# Calculated formation energy and degree of spin polarisation near the Fermi level for crystals of space group P4/mmm

This table contains 14 crystals of space group P4/mmm with their formation energy and degree of spin polarisation near the Fermi level, calculated with PBEsol in VASP 6.6.1.

```
crystal    formation energy (eV/atom)  degree of spin polarisation (%)
CoPd3                           0.130                            58.57
MnCd2                           0.337                            44.32
FeNi6Pd                        -0.024                            66.11
MgFeO2                         -1.669                            59.04
MgCoO2                         -1.562                            73.63
Mn4Ga5Ni                       -0.206                            27.00
Mn6GaSnC2                      -0.149                            42.01
CoCu3                           0.180                            60.67
Fe3Pd4Pt                       -0.071                            53.81
CeWPb2S6                       -0.474                            29.32
ZrVGe2                         -0.256                            31.94
BaMnPd2                        -0.070                            12.28
BaFe2PbO6                      -1.633                            13.00
Al2Co6C                        -0.261                            64.52
```

No clear dependence of degree of spin polarisation near the Fermi level on formation energy is apparent in these data.